## Density, band gap, mean nearest-neighbour distance and formation energy across crystals of space group P1 that contain nitrogen, computed values

This report covers 15 crystals of space group P1 that contain nitrogen. Their density, band gap, mean nearest-neighbour distance and formation energy were obtained from PBEsol calculations carried out with VASP.

| crystal | density (g/cm³) | band gap (eV) | mean nearest-neighbour distance (Å) | formation energy (eV/atom) |
|---|---|---|---|---|
| Zn4PC4N7 | 3.23 | 2.573 | 1.44 | −0.01 |
| YAlGaN3 | 4.95 | 2.299 | 1.96 | −1.23 |
| Sc2Al2GaInN6 | 5.57 | 1.967 | 2.08 | −1.06 |
| YAl2Ga2InN6 | 5.33 | 1.887 | 1.95 | −0.97 |
| Al3Ga3PN5 | 4.44 | 1.639 | 1.94 | −0.82 |
| Ga6AsP3N2 | 5.00 | 1.425 | 2.10 | −0.36 |
| Sc3Al2InN6 | 5.09 | 1.293 | 2.11 | −1.37 |
| ZnCd5W2N8 | 7.87 | 1.291 | 2.00 | −0.08 |
| Y2Sc2InN5 | 5.89 | 0.698 | 2.27 | −1.51 |
| YSc2InN4 | 5.88 | 0.698 | 2.25 | −1.43 |
| YSc2GaN4 | 5.35 | 0.647 | 2.13 | −1.47 |
| YSc2AlN4 | 4.71 | 0.468 | 2.12 | −1.71 |
| TaNbN | 12.12 | 0.000 | 2.14 | −1.09 |
| Ga5SbAs2N2 | 5.93 | 0.000 | 2.14 | −0.19 |
| Ta3Nb3P4N2 | 9.64 | 0.000 | 2.38 | −0.89 |

- Sorted from the largest mean nearest-neighbour distance to the smallest mean nearest-neighbour distance, the list starts with Ta3Nb3P4N2 at 2.38 Å and ends with Zn4PC4N7 at 1.44 Å.
- A smaller mean nearest-neighbour distance is usually found in the crystals with a larger band gap, although not in every case.
- An example that breaks the trend is Y2Sc2InN5, which has a larger band gap than YSc2AlN4 (0.698 eV and 0.468 eV) but a mean nearest-neighbour distance that is larger (2.27 Å and 2.12 Å).
- A further exception is YAlGaN3 compared with Al3Ga3PN5: YAlGaN3 has the larger band gap (2.299 eV against 1.639 eV), yet its mean nearest-neighbour distance is larger (1.96 Å against 1.94 Å).
- A clear example of a group trend is YSc2AlN4 2.12 Å, YSc2GaN4 2.13 Å, YSc2InN4 2.25 Å: one element moves down its group, and with each step the mean nearest-neighbour distance goes up.

With PBEsol, calculated band gaps usually come out smaller than those found by measurement.